# Computed values of density and volume per atom for crystals of space group R3

My calculations with PET-MAD-S 1.6 in UPET gave the density and volume per atom of the 7 crystals of space group R3 shown in the table.

```
crystal,density (g/cm³),volume per atom (Å³)
Al3GaO6,4.66,8.798
NaLiNb2O6,4.54,11.398
NaTi2BiO6,5.98,11.758
GaIn3O6,7.13,11.877
SiGe7,5.36,20.769
Al2GaInSe6,5.38,21.991
Pd4Bi4Te3Se,9.60,24.851
```

When I compared the density with the volume per atom, a higher density was most of the time linked to a larger volume per atom. An example that breaks the pattern is NaTi2BiO6 compared with SiGe7. Its density (5.98 g/cm³) is higher than that of SiGe7 (5.36 g/cm³), and still its volume per atom (11.758 Å³) is smaller than the 20.769 Å³ of SiGe7. GaIn3O6 and Al2GaInSe6 also do not follow the pattern. With 7.13 g/cm³, GaIn3O6 has the higher density of the two (Al2GaInSe6 has 5.38 g/cm³), but its volume per atom is smaller: 11.877 Å³ for GaIn3O6 and 21.991 Å³ for Al2GaInSe6. Density is the mean atomic mass divided by the volume per atom. With the mass in u and the volume in Å³, multiplying by 1.6605 gives the density in g/cm³. The volume per atom ranges from 8.798 Å³ for Al3GaO6 to 24.851 Å³ for Pd4Bi4Te3Se. If I only take the 4 crystals that contain oxygen, the mean volume per atom is 10.958 Å³. The other crystals give a mean of 22.537 Å³.